Layer spacing, band gap and mean nearest-neighbour distance of sheets that contain tungsten

We report the layer spacing, band gap and mean nearest-neighbour distance of 11 sheets that contain tungsten, calculated at the PBE+D3(BJ) level with GPAW.

```
crystal                            form  layer spacing (Å)  band gap (eV)  mean nearest-neighbour distance (Å)
NbWSe4                         2 layers             6.2572            0.0                                2.545
NbWMoS6                        2 layers             5.9001            0.0                                2.412
WMo3S8                         2 layers             6.0351            1.2                                2.402
W3MoTe7S                       2 layers            13.4108            0.0                                2.678
W4Se3S5                        2 layers             6.1915            1.2                                2.439
W2Mo2SeS7                      2 layers             6.1154            1.1                                2.413
NbWSn2S8                       2 layers             5.7827            0.0                                2.450
WO2                            4 layers             5.0368            1.1                                2.046
WTeS       turned 180°, S over a hollow             6.5760            0.2                                2.523
ReWS4                          2 layers             6.0445            0.0                                2.391
WS3                            3 layers             5.5978            1.0                                2.204
```

W3MoTe7S shows the largest layer spacing in the table, at 13.4108 Å, while WO2 shows the smallest, at 5.0368 Å. The layer spacing and the mean nearest-neighbour distance broadly rise together: where the layer spacing is larger, the mean nearest-neighbour distance is mostly larger. ReWS4 and NbWSn2S8 go against this trend: ReWS4 has the larger layer spacing of the two (6.0445 Å against 5.7827 Å), yet its mean nearest-neighbour distance is smaller (2.391 Å against 2.450 Å).